### A table of Young's modulus and density for crystals of space group P3m1

What follows is a table of 7 crystals of space group P3m1 together with their Young's modulus and density. The values are not measured but calculated, using r2SCAN as implemented in GPAW.

| crystal | Young's modulus (GPa) | density (g/cm³) |
|---|---|---|
| Al3Ga3As5P | 117.7 | 4.277 |
| Cd3HgSeS3 | 43.1 | 5.610 |
| HgZnTe2 | 47.3 | 6.812 |
| InAlSb2 | 68.2 | 4.997 |
| Ga3As2P | 123.6 | 4.886 |
| In2AsP | 80.9 | 5.155 |
| Al2SbAs | 91.9 | 3.988 |

Of the crystals listed, HgZnTe2 has the highest density, 6.812 g/cm³, and Al2SbAs the lowest, at 3.988 g/cm³. Comparing the Young's modulus with the density, one finds that a higher Young's modulus goes with a lower density in most of the table. A departure from this tendency is seen for Ga3As2P and Al2SbAs. Of the two, Ga3As2P has the higher Young's modulus, 123.6 GPa compared with 91.9 GPa, whereas its density, 4.886 g/cm³, is higher than the 3.988 g/cm³ of Al2SbAs.